## Gallium-doped crystals, calculated distance to the site's neighbours and maximum gap near the Fermi level

Each row gives distance to the site's neighbours and maximum gap near the Fermi level for one of 15 gallium-doped crystals. The numbers were calculated with PBE, using VASP.

```
crystal    crystal structure                      defect  mean distance to neighbours (Å)  max. gap near the Fermi level (eV)
MgZn2O3                   Cm  Ga-doped, cell of 36 atoms                            1.910                               1.199
Mg2ZnCdO4                 Pm  Ga-doped, cell of 32 atoms                            1.900                               1.090
AlCuS2                 I-42d  Ga-doped, cell of 32 atoms                            2.315                               1.475
Si2GeC3                 P3m1  Ga-doped, cell of 24 atoms                            2.051                               0.613
Li2VAlO4                P2/m  Ga-doped, cell of 32 atoms                            2.024                               1.915
Sr3AlAs3                Cmce  Ga-doped, cell of 28 atoms                            2.537                               0.832
ZnCdTe2                P-4m2  Ga-doped, cell of 32 atoms                            2.809                               0.499
MgZn3O4                I-42m  Ga-doped, cell of 32 atoms                            1.916                               1.143
YAl3N4                  C2/m  Ga-doped, cell of 32 atoms                            2.191                               1.865
Mg3ZnO4                Pm-3m  Ga-doped, cell of 32 atoms                            2.078                               1.534
Be4TeO7                F-43m  Ga-doped, cell of 48 atoms                            1.821                               1.682
Si2PbN4                I-42d  Ga-doped, cell of 28 atoms                            1.954                               0.954
MgZn4CdO6               P3m1  Ga-doped, cell of 36 atoms                            1.915                               0.293
SnF2                P4_12_12  Ga-doped, cell of 24 atoms                            2.013                               1.408
ZnHgS2                  P3m1  Ga-doped, cell of 36 atoms                            2.433                               0.238
```

Of all entries, Ga-doped ZnCdTe2 has the largest distance to the site's neighbours, 2.809 Å. Ga-doped Be4TeO7 has the smallest one, 1.821 Å. Sorting by maximum gap near the Fermi level does not bring any clear order into the distance to the site's neighbours. The mean distance to the site's neighbours is 1.938 Å for the 7 crystals that contain oxygen. It is 2.288 Å for all other entries.